### Table of density and formation energy for crystals of space group P3m1

Each of the 13 crystals of space group P3m1 in the table has its density and formation energy from a calculation with r2SCAN+D3(BJ), run in the unnamed code.

```
crystal,density (g/cm³),formation energy (eV/atom)
Zn3Te2Se,5.62,-0.61
Sc2Bi2AsCl,6.51,-0.72
ScB5N6,2.42,-0.84
ScInS3,3.50,-1.37
ScInSe3,4.76,-1.14
Si4Se7S,4.58,-0.43
ZrHf4Se8S2,6.73,-1.62
GaInP2,4.52,-0.39
Zn4Te2SeS,5.35,-0.67
ScInTe3,5.20,-0.72
InB5N6,3.30,-0.64
AlGa2Sb3,5.15,-0.22
TiSnSe2S2,4.74,-0.95
```

The density ranges from 2.42 g/cm³ for ScB5N6 to 6.73 g/cm³ for ZrHf4Se8S2. The density does not follow the formation energy in any clear way within this set. The series ScInS3 3.50 g/cm³, ScInSe3 4.76 g/cm³, ScInTe3 5.20 g/cm³ replaces one element by the next one down its group. The density increases at every step. Calculations of this kind do not show whether all of these crystals can be made. Some of them exist only on paper.